**A table of lattice parameter c, maximum zone-centre phonon frequency without LO shift and transverse speed of sound for crystals of space group R3c**

Below are 10 crystals of space group R3c with their lattice parameter c, maximum zone-centre phonon frequency without LO shift and transverse speed of sound, calculated with PBEsol using the unnamed plane-wave code.

| crystal | c (Å) | max. phonon at Γ, no LO shift (cm⁻¹) | transverse speed of sound (km/s) |
|---|---|---|---|
| InBiS3 | 17.84 | 302.1 | 1.7 |
| LiTaSe3 | 17.35 | 313.0 | 1.8 |
| LuYO3 | 14.82 | 597.2 | 3.0 |
| YInO3 | 14.74 | 577.6 | 3.0 |
| NaBiO3 | 14.19 | 620.7 | 2.9 |
| MgHfO3 | 14.18 | 749.2 | 3.5 |
| CdSnO3 | 14.06 | 676.2 | 3.1 |
| TiCrO3 | 13.88 | 584.5 | 3.6 |
| NaNbO3 | 13.72 | 903.6 | 3.4 |
| CdTiO3 | 13.64 | 773.1 | 3.2 |

On the whole, the transverse speed of sound drops as the lattice parameter c rises, though not in every case. MgHfO3 and CdTiO3 are an exception. MgHfO3 has a larger lattice parameter c than CdTiO3 (14.18 Å and 13.64 Å), but a higher transverse speed of sound (3.5 km/s and 3.2 km/s). Of all entries, TiCrO3 has the highest transverse speed of sound (3.6 km/s) and InBiS3 the lowest transverse speed of sound (1.7 km/s).